Calculations with PET-OMat-S in UPET 0.3.1 gave the Young's modulus, elastic constant C13 and density listed here. The table holds 6 crystals that contain oxygen.

| crystal | structure | Young's modulus (GPa) | C13 (GPa) | density (g/cm³) |
|---|---|---|---|---|
| Sr2VMnO6 | P4/mmm | 198 | 86.05 | 5.205 |
| CsMo2BiO8 | P-3m1 | 27 | 11.19 | 3.947 |
| CuRhO2 | R-3m | 90 | 138.04 | 6.873 |
| FeAgC2O6 | R-3 | 82 | 48.44 | 4.163 |
| Zn5NiO6 | P3m1 | 94 | 97.43 | 5.390 |
| La2MnCoO6 | R-3 | 161 | 96.24 | 6.693 |

As a rule, a higher elastic constant C13 comes with a higher density. The rule is not strict. The tendency does not hold for Zn5NiO6 and La2MnCoO6. The elastic constant C13 is 97.43 GPa for Zn5NiO6 and 96.24 GPa for La2MnCoO6. The density is 5.390 g/cm³ for Zn5NiO6 and 6.693 g/cm³ for La2MnCoO6, so lower for Zn5NiO6.